We calculate the effective electron mass and volume per atom of 12 crystals that contain magnesium with LDA, running CP2K, and collect the results in this table. The calculations do not produce the mean atomic mass. We compute it from the formula.

| crystal | electron mass (mₑ) | mean atomic mass (u) | volume per atom (Å³) |
|---|---|---|---|
| Mg4TeS3 (Amm2) | 0.22 | 40 | 24.846 |
| Mg4Te2SeS (P-42m) | 0.19 | 58 | 28.322 |
| Mg2Zn2TeS3 (Amm2) | 0.17 | 50 | 22.682 |
| MgTiO3 (C2/m) | 1.51 | 24 | 11.222 |
| MgZn2CdO4 (Amm2) | 0.16 | 41 | 13.137 |
| Mg4TeSe3 (R3m) | 0.17 | 58 | 27.589 |
| MgZnPI (Pmm2) | 0.33 | 62 | 26.826 |
| MgZnSe2 (Pmc2_1) | 0.13 | 62 | 23.831 |
| MgSnO2 (Aem2) | 0.37 | 44 | 12.998 |
| MgCdSeS (Cm) | 0.14 | 62 | 25.050 |
| Ca2Mg2OF6 (Pmmn) | 0.50 | 24 | 12.029 |
| MgZn2CdSe3S (Cm) | 0.11 | 67 | 23.390 |

The data show a tendency for the mean atomic mass to fall as the effective electron mass rises, so crystals with a larger effective electron mass mostly show a lower mean atomic mass. The tendency does not hold for MgZnPI and MgZn2CdO4. Although MgZnPI has a larger effective electron mass (0.33 mₑ, against 0.16 mₑ for MgZn2CdO4), its mean atomic mass of 62 u is higher than the 41 u of MgZn2CdO4.

The table's largest effective electron mass belongs to MgTiO3 (1.51 mₑ), its smallest to MgZn2CdSe3S (0.11 mₑ). The mean effective electron mass is 0.64 mₑ among the 4 crystals that contain oxygen and 0.18 mₑ among the others.

LDA usually gives volumes slightly smaller than measured ones, and so densities slightly too high.